### Results for crystals of four elements: densities of states near the Fermi level

We calculated the densities of states near the Fermi level of 10 crystals of four elements with PBE as implemented in GPAW 26.7.0, and the values are collected in the table. The mean atomic mass column was determined from the composition alone and did not depend on the calculations.

```
crystal,mean atomic mass (u),DOS within 0.2 eV of the Fermi level (states/eV per atom)
BaCr2Bi2O (P4/mmm),112.55,0.69
FeSbAsS (P4/nmm),71.15,0.61
Cu2HgSnO4 (I-42m),63.80,0.60
TiNbAl2Ru4 (P4/mmm),74.88,0.57
Hg4Te2SeS (Pmm2),146.07,0.51
BaCaZn2Ge2 (P-6m2),75.57,0.37
YTiSO2 (P4/mmm),40.17,0.34
Hf2Ta2NbC5 (Imm2),87.18,0.31
ZrHfWN3 (Imm2),82.60,0.29
Zr2HfTiSi4 (Pm),65.14,0.28
```

Within this table, the density of states near the Fermi level could not be predicted from the mean atomic mass.